## Outward shift of the neighbours and density of states near the Fermi level of yttrium vacancies from calculation

Below are the calculated outward shift of the neighbours and density of states near the Fermi level of 9 yttrium vacancies. All values come from PBE calculations in the unnamed plane-wave code.

| crystal | crystal structure | defect | mean outward shift of neighbours (Å) | DOS within 0.4 eV of the Fermi level (states/eV per atom) |
|---|---|---|---|---|
| YGa5Co | P4/mmm | Y vacancy, cell of 27 atoms | -0.134 | 0.396 |
| YIn3 | Cu3Au type | Y vacancy, cell of 31 atoms | -0.095 | 0.484 |
| YS | rock salt | Y vacancy, cell of 31 atoms | -0.015 | 0.426 |
| GdYSb2 | R-3m | Y vacancy, cell of 27 atoms | -0.014 | 0.443 |
| YNbBe2Si2 | P-3m1 | Y vacancy, cell of 23 atoms | 0.003 | 0.327 |
| YNi2Ge2 | I4/mmm | Y vacancy, cell of 24 atoms | 0.004 | 0.699 |
| Y3ScCu4 | Im-3m | Y vacancy, cell of 31 atoms | 0.129 | 0.788 |
| Y2BiO2 | I4/mmm | Y vacancy, cell of 24 atoms | 0.129 | 0.257 |
| LaYNi2C4 | Pmm2 | Y vacancy, cell of 31 atoms | 0.145 | 0.318 |

Among these crystals, the density of states near the Fermi level is highest for the Y vacancy in Y3ScCu4, at 0.788 states/eV per atom, and lowest for the Y vacancy in Y2BiO2, at 0.257 states/eV per atom. For these crystals, the outward shift of the neighbours and the density of states near the Fermi level appear unrelated.